The following table holds calculated values. It gives the minimum optical phonon frequency, maximum zone-centre phonon frequency without LO shift and lattice parameter a for 12 crystals of space group Pm-3m that contain nitrogen. The calculations used PBE in CP2K. The column for mean atomic mass needs no calculation. It is taken from the chemical formula.

```json
[
  {"crystal": "Ti4C3N", "mean atomic mass (u)": 30.19, "min. optical phonon at Γ (cm⁻¹)": 284.8, "max. phonon at Γ, no LO shift (cm⁻¹)": 591, "a (Å)": 4.3128},
  {"crystal": "Al3RhN", "mean atomic mass (u)": 39.57, "min. optical phonon at Γ (cm⁻¹)": 83.8, "max. phonon at Γ, no LO shift (cm⁻¹)": 573, "a (Å)": 3.9526},
  {"crystal": "Sc3HfN4", "mean atomic mass (u)": 46.17, "min. optical phonon at Γ (cm⁻¹)": 191.8, "max. phonon at Γ, no LO shift (cm⁻¹)": 534, "a (Å)": 4.5043},
  {"crystal": "ZrHf3N4", "mean atomic mass (u)": 85.34, "min. optical phonon at Γ (cm⁻¹)": 142.6, "max. phonon at Γ, no LO shift (cm⁻¹)": 528, "a (Å)": 4.5356},
  {"crystal": "Sc3NbN4", "mean atomic mass (u)": 35.48, "min. optical phonon at Γ (cm⁻¹)": 219.1, "max. phonon at Γ, no LO shift (cm⁻¹)": 523, "a (Å)": 4.4654},
  {"crystal": "Hf3InN4", "mean atomic mass (u)": 88.29, "min. optical phonon at Γ (cm⁻¹)": 118.2, "max. phonon at Γ, no LO shift (cm⁻¹)": 473, "a (Å)": 4.5930},
  {"crystal": "Sc3TlN", "mean atomic mass (u)": 70.65, "min. optical phonon at Γ (cm⁻¹)": 123.4, "max. phonon at Γ, no LO shift (cm⁻¹)": 457, "a (Å)": 4.4739},
  {"crystal": "Sc3InN", "mean atomic mass (u)": 52.74, "min. optical phonon at Γ (cm⁻¹)": 147.3, "max. phonon at Γ, no LO shift (cm⁻¹)": 456, "a (Å)": 4.4683},
  {"crystal": "RhRu3N", "mean atomic mass (u)": 84.03, "min. optical phonon at Γ (cm⁻¹)": -185.7, "max. phonon at Γ, no LO shift (cm⁻¹)": 361, "a (Å)": 4.0007},
  {"crystal": "Ca3SbN", "mean atomic mass (u)": 51.20, "min. optical phonon at Γ (cm⁻¹)": 105.6, "max. phonon at Γ, no LO shift (cm⁻¹)": 316, "a (Å)": 4.8829},
  {"crystal": "La3InN", "mean atomic mass (u)": 109.11, "min. optical phonon at Γ (cm⁻¹)": 80.9, "max. phonon at Γ, no LO shift (cm⁻¹)": 304, "a (Å)": 5.1733},
  {"crystal": "TlSn3N", "mean atomic mass (u)": 114.90, "min. optical phonon at Γ (cm⁻¹)": -237.5, "max. phonon at Γ, no LO shift (cm⁻¹)": 88, "a (Å)": 4.9451}
]
```

In most cases, the crystal with the higher mean atomic mass also has the larger lattice parameter a. Compare RhRu3N with Sc3HfN4. The mean atomic mass is higher for RhRu3N (84.03 u against 46.17 u). The lattice parameter a is smaller for RhRu3N (4.0007 Å against 4.5043 Å). This runs against the tendency. Among these crystals, the lattice parameter a is largest for La3InN (5.1733 Å). It is smallest for Al3RhN (3.9526 Å). In the table, a negative phonon frequency stands for an imaginary frequency. An imaginary frequency means that the structure is not stable in this form.